Calculated values of lattice parameter a and density for crystals of space group P6_3mc that contain antimony

The table below lists the lattice parameter a and density of 7 crystals of space group P6_3mc that contain antimony, which I calculated with MACE-MPA-0 in MACE 0.3.16. Unlike the other columns, the mean atomic mass was not calculated but obtained from the formula.

```
crystal	a (Å)	mean atomic mass (u)	density (g/cm³)
KMgSb	4.8165	61.7	2.51
BaIn2SbP	4.4921	103.9	5.24
LiZnSb	4.4723	64.7	5.20
AlGa2Sb3	4.3907	88.6	4.94
SrIn2SbP	4.3722	94.0	5.04
CaIn2SbP	4.2827	84.5	4.81
MgIn2SbP	4.1319	81.3	5.03
```

For these crystals, knowing the mean atomic mass says little about the lattice parameter a. Averaged over the 4 crystals that contain indium, the lattice parameter a is 4.3197 Å. For the remaining crystals, the mean is 4.5598 Å.